Mean nearest-neighbour distance, minimum direct gap and surface energy: values for films that contain indium

Calculations with PBEsol in the unnamed plane-wave code supplied the mean nearest-neighbour distance, minimum direct gap and surface energy shown below for 11 films that contain indium.

```
crystal             crystal structure    film  mean nearest-neighbour distance (Å)  minimum direct gap (eV)  surface energy (J/m²)
Al2GaIn3N6(010)                    Cm  14.9 Å                                 1.94                     0.82                    1.5
TaInO4(010)                      P2/c  11.6 Å                                 1.95                     3.20                    0.9
GaInO3(0001)                      R-3  14.1 Å                                 1.99                     1.74                    1.2
In2O3(0001)                      R-3c   9.7 Å                                 2.08                     1.45                    1.2
GaInS2(100)                    Pmn2_1   9.4 Å                                 2.33                     1.30                    0.6
AlGaInP3(010)                    Imm2   7.9 Å                                 2.37                     1.50                    0.8
In4As2PN(11-20)                   R3m   8.1 Å                                 2.41                     0.68                    0.4
Al2InAs2P(100)                  I-4m2  10.1 Å                                 2.44                     1.11                    0.8
AlGa2In2As5(11-20)                R3m   4.1 Å                                 2.44                     1.73                    0.5
Ga3InSbAs3(010)                    Cm   4.2 Å                                 2.46                     1.62                    0.5
In4AsP3(11-20)                   P3m1   8.4 Å                                 2.53                     1.40                    0.6
```

Within this set, knowing the minimum direct gap of a crystal says little about its surface energy. Among the entries, 3 crystals contain oxygen. Their mean minimum direct gap is 2.13 eV, while that of the others is 1.27 eV.